### Films with (100) faces, computed mean nearest-neighbour distance and minimum direct gap

The table below lists the mean nearest-neighbour distance and minimum direct gap of 13 films with (100) faces, calculated with r2SCAN in VASP 6.6.1.

```json
[
  {"crystal": "AlGa4As5(100)", "crystal structure": "Imm2", "film": "8.1 Å", "mean nearest-neighbour distance (Å)": 2.433, "minimum direct gap (eV)": 1.4},
  {"crystal": "AlGa4As4P(100)", "crystal structure": "Imm2", "film": "8.0 Å", "mean nearest-neighbour distance (Å)": 2.395, "minimum direct gap (eV)": 1.4},
  {"crystal": "NbSi2BiO8(100)", "crystal structure": "I-4m2", "film": "3.4 Å", "mean nearest-neighbour distance (Å)": 1.706, "minimum direct gap (eV)": 1.5},
  {"crystal": "AlGa4Sb5(100)", "crystal structure": "Imm2", "film": "4.3 Å", "mean nearest-neighbour distance (Å)": 2.607, "minimum direct gap (eV)": 1.5},
  {"crystal": "K2Zn6O7(100)", "crystal structure": "P4_2/mnm", "film": "10.8 Å", "mean nearest-neighbour distance (Å)": 2.015, "minimum direct gap (eV)": 1.6},
  {"crystal": "Sc3InN4(100)", "crystal structure": "I4/mmm", "film": "11.3 Å", "mean nearest-neighbour distance (Å)": 2.222, "minimum direct gap (eV)": 1.6},
  {"crystal": "AlInAs2(100)", "crystal structure": "Pmn2_1", "film": "8.3 Å", "mean nearest-neighbour distance (Å)": 2.484, "minimum direct gap (eV)": 1.6},
  {"crystal": "AlInP2(100)", "crystal structure": "P-4m2", "film": "10.0 Å", "mean nearest-neighbour distance (Å)": 2.418, "minimum direct gap (eV)": 1.7},
  {"crystal": "Cd5TeSe2S2(100)", "crystal structure": "I-4m2", "film": "4.3 Å", "mean nearest-neighbour distance (Å)": 2.548, "minimum direct gap (eV)": 1.9},
  {"crystal": "Cd5SeS4(100)", "crystal structure": "Imm2", "film": "8.3 Å", "mean nearest-neighbour distance (Å)": 2.503, "minimum direct gap (eV)": 2.0},
  {"crystal": "K5Br2Cl3(100)", "crystal structure": "C2/m", "film": "13.3 Å", "mean nearest-neighbour distance (Å)": 3.075, "minimum direct gap (eV)": 4.5},
  {"crystal": "CsCSN(100)", "crystal structure": "Pnma", "film": "7.9 Å", "mean nearest-neighbour distance (Å)": 1.795, "minimum direct gap (eV)": 4.8},
  {"crystal": "SiO2(100)", "crystal structure": "I4_1/amd", "film": "5.3 Å", "mean nearest-neighbour distance (Å)": 1.679, "minimum direct gap (eV)": 5.1}
]
```

The mean nearest-neighbour distance ranges from 1.679 Å for SiO2(100) to 3.075 Å for K5Br2Cl3(100). Within this set, the mean nearest-neighbour distance shows no evident dependence on the minimum direct gap.